# Calculated volume per atom, elastic constant C12 and elastic constant C11 of crystals of two elements

Using SevenNet-0+D3(BJ) as implemented in SevenNet, the volume per atom, elastic constant C12 and elastic constant C11 of 8 crystals of two elements were calculated. The results are shown below.

```
crystal    structure  volume per atom (Å³)  C12 (GPa)  C11 (GPa)
KI         rock salt                43.245          0         28
KBr        rock salt                35.141          3         41
CdBr2           R-3m                29.230         18         44
MgBr2      CdI2 type                26.842         18         56
InS         P6_3/mmc                26.318         36         83
HgS      zinc blende                26.024         51         57
ZnCl2       P4_2/nmc                24.278          1         54
Cu2S           Pn-3m                19.170         73         61
```

As a rule, though with some exceptions, the crystals with the higher elastic constants C11 have the smaller volumes per atom. Not every pair follows the pattern. For InS and ZnCl2, the elastic constants C11 are 83 GPa and 54 GPa, so InS has the higher elastic constant C11, yet the volumes per atom are 26.318 Å³ and 24.278 Å³, and the volume per atom of InS is the larger one. The volume per atom is largest for KI and smallest for Cu2S, with values of 43.245 Å³ and 19.170 Å³. Averaged over the 3 crystals that contain sulfur, the volume per atom is 23.837 Å³, compared with 31.747 Å³ for the rest.